Minimum direct gap, volume per atom and shear modulus of crystals that contain sodium

We take 17 crystals that contain sodium and compare their minimum direct gap, volume per atom and shear modulus, calculated with PBE using GPAW. With PBE, volumes tend to be slightly too large, which makes the densities slightly too low.

| crystal | minimum direct gap (eV) | volume per atom (Å³) | shear modulus (GPa) |
|---|---|---|---|
| NaCl (rock salt) | 5.039 | 22.893 | 14.5 |
| Na2PtC2 (P-3m1) | 0.413 | 18.672 | 23.6 |
| NaCaLaBr6 (P312) | 3.639 | 34.807 | 8.8 |
| Na2Te (P6_3/mmc) | 0.981 | 28.329 | 5.7 |
| RbNa3F4 (Cmmm) | 5.405 | 15.750 | 10.6 |
| NaYF4 (R-3m) | 6.789 | 14.316 | 28.6 |
| NaTaO3 (P4/mbm) | 2.613 | 12.280 | 110.8 |
| KNaHI (P4mm) | 3.727 | 32.611 | 3.7 |
| NaF (rock salt) | 6.119 | 12.937 | 29.4 |
| NaLiSe (half-Heusler) | 2.526 | 22.766 | 12.2 |
| Na2LiGa3Se3S3 (P31m) | 1.322 | 20.068 | 20.8 |
| K2NaYF6 (Fm-3m) | 6.321 | 17.478 | 17.5 |
| NaCuCl2 (P4/mmm) | 1.240 | 19.517 | 13.7 |
| Na2TaNbO6 (P4/m) | 2.231 | 12.214 | 107.2 |
| NaSnP (P6_3mc) | 1.038 | 26.101 | 18.0 |
| Na2ClF (P4/mmm) | 5.145 | 18.715 | 18.5 |
| Na3Li3As2 (P3m1) | 0.668 | 21.099 | 8.0 |

Looking at shear modulus, the range runs from 3.7 GPa for KNaHI up to 110.8 GPa for NaTaO3. A larger volume per atom usually comes with a lower shear modulus here, with some exceptions. Take Na2LiGa3Se3S3 and RbNa3F4: the volume per atom is larger for Na2LiGa3Se3S3 (20.068 Å³ against 15.750 Å³), but the shear modulus is higher (20.8 GPa against 10.6 GPa).